Values of density, density of states near the Fermi level and mean nearest-neighbour distance for 14 crystals that contain gold. They were calculated in VASP with SCAN. Mean atomic mass does not depend on the calculations. The formula fixes it.

| crystal | structure | density (g/cm³) | DOS within 0.2 eV of the Fermi level (states/eV per atom) | mean nearest-neighbour distance (Å) | mean atomic mass (u) |
|---|---|---|---|---|---|
| AuIr | CsCl type | 21.12 | 1.42 | 2.709 | 195 |
| CdAu3 | Cu3Au type | 16.57 | 0.30 | 2.921 | 176 |
| Au3As | Cu3Au type | 15.84 | 0.34 | 2.911 | 166 |
| GaAu3 | Cu3Au type | 16.43 | 0.34 | 2.868 | 165 |
| SrGa2Au3 | P6/mmm | 11.33 | 0.39 | 2.746 | 136 |
| AuIrGe2 | Pmn2_1 | 13.55 | 0.31 | 2.458 | 134 |
| CuAu | P4/mmm | 15.29 | 0.29 | 2.673 | 130 |
| AuPdSn4 | P4/mmm | 9.23 | 0.34 | 2.814 | 130 |
| NiAuSn4 | P4/mmm | 9.14 | 0.36 | 2.744 | 122 |
| AuS | zinc blende | 8.87 | 0.72 | 2.406 | 115 |
| LiMgAuSn | F-43m | 8.22 | 0.13 | 2.834 | 87 |
| Li2Au | I4/mcm | 6.77 | 0.28 | 2.654 | 70 |
| V6FeAu | Pm-3 | 8.87 | 0.95 | 2.371 | 70 |
| Ca6AuSiN2 | Fm-3m | 3.72 | 0.57 | 2.594 | 49 |

Density ranges from 3.72 g/cm³ for Ca6AuSiN2 to 21.12 g/cm³ for AuIr. Mean atomic mass and density tend to rise together. Where the mean atomic mass is higher, the density is mostly higher. SrGa2Au3 goes against this: its mean atomic mass is higher than that of CuAu (136 u against 130 u), yet its density is lower (11.33 g/cm³ against 15.29 g/cm³). SrGa2Au3 is less dense than CuAu although its atoms are heavier. The reason is that they take up more room: 19.986 Å³ per atom against 14.145 Å³.